Calculated density of states near the Fermi level, elastic constant C12, Fermi velocity and shear modulus across crystals that contain cobalt

The table lists the density of states near the Fermi level, elastic constant C12, Fermi velocity and shear modulus of 10 crystals that contain cobalt, which we calculate with LDA in GPAW 26.7.0.

```
crystal               DOS within 0.2 eV of the Fermi level (states/eV per atom)  C12 (GPa)  mean Fermi velocity (×10⁵ m/s)  shear modulus (GPa)
CoSi2 (fluorite)                                                            0.3      169.0                           7.655                75.57
Al2CoIr (P4/mmm)                                                            0.4      163.4                           3.517               127.46
CoRuSi2 (P4/mmm)                                                            0.4      213.9                           3.950                90.24
Al2CoCu (P4/mmm)                                                            0.5      133.0                           4.576                81.79
Co2P (antifluorite)                                                         0.5      153.0                           4.972               123.81
Fe2CoGe (F-43m)                                                             0.5      224.2                           3.425                84.36
Al2Co (antifluorite)                                                        0.6       92.0                           5.791                55.47
CoBi (NiAs type)                                                            0.8       97.3                           4.482                66.77
NbCo2Rh (P4/mmm)                                                            0.8      223.2                           3.231               155.91
HfCo (CsCl type)                                                            1.0      163.0                           4.382                50.87
```

At 224.2 GPa, the elastic constant C12 of Fe2CoGe exceeds that of every other crystal here, and at 92.0 GPa, the elastic constant C12 of Al2Co falls below all the rest. Crystals with a higher elastic constant C12 mostly have a lower Fermi velocity.

An exception is CoSi2, whose elastic constant C12 of 169.0 GPa is higher than that of CoBi (97.3 GPa), while its Fermi velocity, 7.655 ×10⁵ m/s, is higher than that of CoBi, 4.482 ×10⁵ m/s. Averaged over the 3 crystals that contain aluminium, the elastic constant C12 comes to 129.5 GPa, against 177.7 GPa for the rest.